# Overview of the band gap, effective electron mass and effective hole mass of crystals that contain nitrogen

Using GPAW with PBEsol+D3, I obtained the band gap, effective electron mass and effective hole mass of 7 crystals that contain nitrogen, listed in the table below. Prior to these calculations, the crystal structures were relaxed with PBE. The column with the mean atomic mass is determined by the formula of each crystal rather than by the calculations.

| crystal | structure | band gap (eV) | electron mass (mₑ) | mean atomic mass (u) | hole mass (mₑ) |
|---|---|---|---|---|---|
| Mg2SiGeN4 | Pc | 3.16 | 0.3 | 26 | 1.498 |
| Zn2SiGeN4 | Pc | 2.42 | 0.2 | 36 | 0.668 |
| AlIn2N3 | I-4m2 | 0.36 | 0.1 | 50 | 0.146 |
| BaZnNF | P4/nmm | 1.47 | 0.3 | 59 | 0.818 |
| Si3Ge3N8 | Imm2 | 2.00 | 0.4 | 30 | 0.752 |
| Mg3ZnSi2Ge2N8 | P1 | 2.89 | 0.3 | 28 | 1.310 |
| Al2Ga2P3N | Cm | 0.93 | 0.2 | 38 | 0.308 |

Looking at the mean atomic masses and band gaps together, a higher mean atomic mass is mostly accompanied by a smaller band gap. For Zn2SiGeN4 and Si3Ge3N8, the trend is reversed: Zn2SiGeN4 has the higher mean atomic mass of the two (36 u and 30 u), but the band gap of Zn2SiGeN4 (2.42 eV) is larger than that of Si3Ge3N8 (2.00 eV).

Of the crystals in the table, Mg2SiGeN4 has the largest band gap (3.16 eV) and AlIn2N3 the smallest (0.36 eV). The 4 crystals that contain germanium have a mean band gap of 2.62 eV, compared with 0.92 eV for the others.